# Entropy at 298 K and basal-plane phonon-limited hole mobility at 300 K for crystals of space group P-4m2 that contain phosphorus

This table collects 8 crystals of space group P-4m2 that contain phosphorus together with their entropy at 298 K and basal-plane phonon-limited hole mobility at 300 K. The values come from calculations with PBEsol, run in Quantum ESPRESSO 7.5. Mobilities combine HSE06 bands (VASP) with GGA electron–phonon couplings (Quantum ESPRESSO).

| crystal | entropy at 298 K (J/(K·mol of atoms)) | basal-plane phonon-limited hole mobility at 300 K (cm²/(V s)) |
|---|---|---|
| Al2SbP | 27 | 763.63 |
| Al2AsP | 24 | 156.51 |
| GaBP2 | 18 | 589.20 |
| AlBP2 | 16 | 406.40 |
| GaAlP2 | 24 | 137.19 |
| B2PN | 8 | 263.18 |
| GaInP2 | 29 | 254.78 |
| AlInP2 | 27 | 184.75 |

The highest entropy at 298 K belongs to GaInP2 (29 J/(K·mol of atoms)), and the lowest to B2PN (8 J/(K·mol of atoms)). If you compare the entropy at 298 K with the basal-plane phonon-limited hole mobility at 300 K, no clear pattern shows up in this table. The 3 crystals that contain boron have a mean entropy at 298 K of 14 J/(K·mol of atoms). For the others, the mean is 26 J/(K·mol of atoms).